Table of maximum gap near the Fermi level and distance to the site's neighbours for point defects in crystals that contain phosphorus

Below are the maximum gap near the Fermi level and distance to the site's neighbours of 16 point defects in crystals that contain phosphorus. All values come from calculations with PBE in VASP.

```
crystal      crystal structure                      defect  max. gap near the Fermi level (eV)  mean distance to neighbours (Å)
Ga4As3P                   P3m1  Sn-doped, cell of 32 atoms                               0.281                             2.62
Al5GaAsP5                   Cm                       20% S                               1.492                             2.42
BaCd2P2                  P-3m1  Si-doped, cell of 30 atoms                               0.507                             2.69
Al7As5P2                   R3m  Mg-doped, cell of 42 atoms                               1.339                             2.56
Al3As2P                   P3m1  Ge-doped, cell of 24 atoms                               0.722                             2.50
Ga2In3P5                   R3m  Pb-doped, cell of 30 atoms                               0.274                             2.68
B6P                       R-3m   S-doped, cell of 28 atoms                               1.176                             1.89
AlGa2P3                   C222  Sn-doped, cell of 24 atoms                               1.248                             2.57
MgSiP2                   I-42d                      10% In                               1.416                             2.54
InP                zinc blende                    6.25% Sn                               0.301                             2.62
Al2Ga3P5                   R3m   S-doped, cell of 30 atoms                               1.545                             2.46
Y2CdP2Br2                  R3m                      25% Se                               0.310                             2.86
AlP                zinc blende  As-doped, cell of 32 atoms                               1.541                             2.45
Al5SbAs3P                  R3m  Se-doped, cell of 40 atoms                               0.229                             2.59
Al7GaAs4P4                Pmm2                    12.5% Ge                               1.022                             2.46
Ga4In3As2P5                 Cm                    16.7% Sn                               0.325                             2.63
```

Of the crystals in the table, S-doped Al2Ga3P5 has the largest maximum gap near the Fermi level (1.545 eV) and Se-doped Al5SbAs3P has the smallest maximum gap near the Fermi level (0.229 eV). On the whole, the maximum gap near the Fermi level and the distance to the site's neighbours move in opposite directions: where the maximum gap near the Fermi level is larger, the distance to the site's neighbours is mostly smaller.

Not every pair follows the tendency. Si-doped BaCd2P2 has the larger maximum gap near the Fermi level (0.507 eV, compared with 0.229 eV for Se-doped Al5SbAs3P), yet its distance to the site's neighbours is larger (2.69 Å, compared with 2.59 Å). Likewise, the tendency does not hold for S-doped Al2Ga3P5 and S-doped B6P. S-doped Al2Ga3P5 has the larger maximum gap near the Fermi level of the two (1.545 eV, while S-doped B6P has 1.176 eV), and yet its distance to the site's neighbours (2.46 Å) is larger than that of S-doped B6P (1.89 Å). The 3 crystals that contain indium have a mean maximum gap near the Fermi level of 0.300 eV. For the others, the mean is 0.987 eV.